Here you find 9 point defects in crystals that contain arsenic, each with its change in volume per atom, maximum gap near the Fermi level and distance to the site's neighbours. These numbers come from PBEsol calculations run in VASP 6.6.1.

```
crystal      crystal structure                                             defect  change in volume (%)  max. gap near the Fermi level (eV)  mean distance to neighbours (Å)
CsCdAs3O6                   R3                                            8.33% F                  9.01                               1.719                             1.81
Al2AsP                      Cm  25% Te, −3.6% biaxial strain in the (11-20) plane                  2.54                               0.283                             2.64
Al4Sb3As                  Amm2                         Pb-doped, cell of 32 atoms                  1.77                               0.277                             2.89
Au3AsS3                    R3c                         Sb-doped, cell of 28 atoms                  0.86                               1.131                             2.56
GaAlAs2                     Cm  12.5% Se, −0.8% biaxial strain in the (100) plane                  0.66                               0.640                             2.54
Al4SbAs2P                   Pm                                             25% Ge                  0.11                               0.680                             2.45
Al5GaAs6                  Pmm2                         Si-doped, cell of 24 atoms                  0.00                               0.902                             2.42
Al5InAs3P3                  Cm                                           11.1% Si                 -0.03                               0.810                             2.45
Al2In3As3P2                 Cm                                            11.1% S                 -0.19                               0.683                             2.52
```

Crystals with a larger distance to the site's neighbours mostly have a smaller maximum gap near the Fermi level. This does not hold for Sb-doped Au3AsS3 and Al4SbAs2P with 25% Ge. The distance to the site's neighbours of Sb-doped Au3AsS3 is larger (2.56 Å against 2.45 Å), but its maximum gap near the Fermi level of 1.131 eV is larger than the 0.680 eV of Al4SbAs2P with 25% Ge. CsCdAs3O6 with 8.33% F has the largest maximum gap near the Fermi level of all entries (1.719 eV), while Pb-doped Al4Sb3As has the smallest (0.277 eV).